A table of band gaps for crystals that contain phosphorus

The following table collects band gaps for 9 crystals that contain phosphorus. These are calculated values, obtained with HSE06 using Quantum ESPRESSO. These calculations start from structures that had been relaxed with r2SCAN, not with the method used for the values themselves. The column with the mean atomic mass is not calculated. Its values follow from the formula of each crystal.

| crystal | structure | band gap (eV) | mean atomic mass (u) |
|---|---|---|---|
| Sr2AuP | Heusler | 0.9 | 100.8 |
| B2PN | P3m1 | 1.3 | 16.7 |
| NaMgP | P4/nmm | 2.5 | 26.1 |
| Ca3P2 | P-3m1 | 2.1 | 36.4 |
| Al2PN | P3m1 | 0.4 | 24.7 |
| BP | zinc blende | 2.0 | 20.9 |
| AlP | wurtzite | 2.7 | 29.0 |
| NiSi3P4 | I-42m | 0.9 | 33.4 |
| KCdP | P4/nmm | 1.2 | 60.8 |

The band gap of AlP, 2.7 eV, is the largest in the table, while that of Al2PN, 0.4 eV, is the smallest. In this table the band gap and the mean atomic mass show no clear relation to each other.